I calculated Young's modulus, birefringence, electronic permittivity and bulk modulus for 18 crystals of three elements with PBEsol, using VASP. The results are collected in the table below.

| crystal | structure | Young's modulus (GPa) | birefringence, extraordinary less ordinary index | electronic relative permittivity | bulk modulus (GPa) |
|---|---|---|---|---|---|
| CsGaF4 | I-4m2 | 20 | 0.0103 | 2.1 | 17 |
| HfGeO4 | F-43m | 52 | 0.0000 | 2.3 | 101 |
| RbK3H4 | Pm-3m | 25 | 0.0000 | 2.9 | 14 |
| Cs3RbCl4 | Im-3m | 28 | 0.0000 | 2.9 | 19 |
| K6SeS2 | I4/mmm | 25 | 0.0000 | 3.2 | 19 |
| AlBO3 | R-3c | 352 | -0.0810 | 3.3 | 217 |
| Sr6HfO8 | Fm-3m | 147 | 0.0000 | 3.7 | 94 |
| YAlO3 | R-3 | 186 | -0.0411 | 4.0 | 179 |
| CsNbO3 | P4mm | 81 | -0.2968 | 4.3 | 69 |
| ScInO3 | P3m1 | 113 | -0.0991 | 5.2 | 152 |
| GaBN2 | R3m | 341 | 0.0517 | 5.4 | 246 |
| CsLaSe2 | R-3m | 48 | -0.2336 | 5.5 | 35 |
| Be4SeS3 | P-43m | 153 | 0.0000 | 5.6 | 92 |
| Mg4HfN4 | P-43m | 190 | 0.0000 | 5.6 | 137 |
| Y2SeO2 | I4/mmm | 85 | -0.2984 | 6.3 | 90 |
| Al2MoO6 | P-31m | 409 | 0.3614 | 6.4 | 249 |
| KLi2Sb | Heusler | 40 | 0.0000 | 8.3 | 26 |
| TaIrSn | half-Heusler | 213 | 0.0000 | 18.4 | 200 |

The highest bulk modulus in the table belongs to Al2MoO6 (249 GPa), the lowest to RbK3H4 (14 GPa). As a rule, the Young's modulus is higher where the bulk modulus is higher, though not in every case. An exception is HfGeO4: its bulk modulus (101 GPa) is higher than that of Be4SeS3 (92 GPa), yet its Young's modulus (52 GPa) is lower than that of Be4SeS3 (153 GPa). The mean bulk modulus is 215 GPa for the 3 crystals that contain aluminium and 87 GPa for those that do not.